# Basal-plane thermal expansion coefficient at 300 K, shear modulus and electronic permittivity across crystals of three elements

The table below lists the basal-plane thermal expansion coefficient at 300 K, shear modulus and electronic permittivity of 16 crystals of three elements, calculated with PBEsol in VASP 6.6.1.

```
crystal            basal-plane thermal expansion coefficient at 300 K (×10⁻⁶/K)  shear modulus (GPa)  electronic relative permittivity
KLiTe (P6_3/mmc)                                                          21.56                14.05                              4.50
Rb2PdC2 (P-3m1)                                                           36.37                14.94                              5.42
K2PdC2 (P-3m1)                                                            36.18                16.72                              5.67
CsLaS2 (R-3m)                                                             10.99                21.96                              4.97
MgBeSe2 (P3m1)                                                            10.41                23.17                              5.53
CdCN2 (R-3m)                                                              13.01                24.24                              4.56
NaBiS2 (R-3m)                                                             17.90                26.44                              8.64
Zn2SeS (P3m1)                                                              7.44                30.96                              6.61
SrMg2As2 (P-3m1)                                                          11.59                37.45                              8.93
LaPO4 (I4_1/amd)                                                           4.00                37.71                              3.42
Mg2SnS3 (P-3m1)                                                           13.04                39.90                              8.53
ScAuO2 (P6_3/mmc)                                                          8.86                43.54                              7.56
La2SO2 (P-3m1)                                                             8.51                53.44                              5.38
ScInO3 (P6_3/mmc)                                                          4.67                60.86                              4.68
KNbO2 (P6_3/mmc)                                                           7.04                97.09                              8.38
Sc2AlN3 (P-3m1)                                                            7.66               156.85                              9.53
```

On the whole, crystals with a larger basal-plane thermal expansion coefficient at 300 K tend to have a lower shear modulus, although the trend is not without exceptions. The tendency does not hold for Mg2SnS3 and MgBeSe2. With a larger basal-plane thermal expansion coefficient at 300 K (13.04 ×10⁻⁶/K against 10.41 ×10⁻⁶/K), Mg2SnS3 still has a higher shear modulus (39.90 GPa against 23.17 GPa). Splitting the table into the 3 crystals that contain carbon and those that do not, we find mean values of the basal-plane thermal expansion coefficient at 300 K of 28.52 ×10⁻⁶/K and 10.28 ×10⁻⁶/K respectively.